Every value in the table below is a calculated one: SIESTA 5.4.2 was used with LDA to obtain the lattice parameter a and maximum atomic spin moment of 6 crystals of space group I-4m2.

<table>
<tr><th>crystal</th><th>a (Å)</th><th>max. spin moment of an atom (μB)</th></tr>
<tr><td>NbVO4</td><td>3.851</td><td>1.5</td></tr>
<tr><td>RbMn2AsSe</td><td>4.570</td><td>3.9</td></tr>
<tr><td>RbMnTe2</td><td>4.336</td><td>3.9</td></tr>
<tr><td>MnCoB2</td><td>2.897</td><td>1.3</td></tr>
<tr><td>HfVO4</td><td>3.812</td><td>0.9</td></tr>
<tr><td>FeCoB2</td><td>2.891</td><td>1.3</td></tr>
</table>

It helps to split the table in two. Of the crystals, 3 contain manganese, and their mean maximum atomic spin moment is 3.0 μB, whereas the other crystals have a mean of 1.2 μB. The maximum atomic spin moment follows the lattice parameter a fairly well here. In most pairs of crystals, the one with the larger lattice parameter a also has the larger maximum atomic spin moment. HfVO4 and FeCoB2 are an example that does not fit. Although the lattice parameter a of HfVO4 is larger (3.812 Å, versus 2.891 Å for FeCoB2), its maximum atomic spin moment is smaller (0.9 μB, versus 1.3 μB).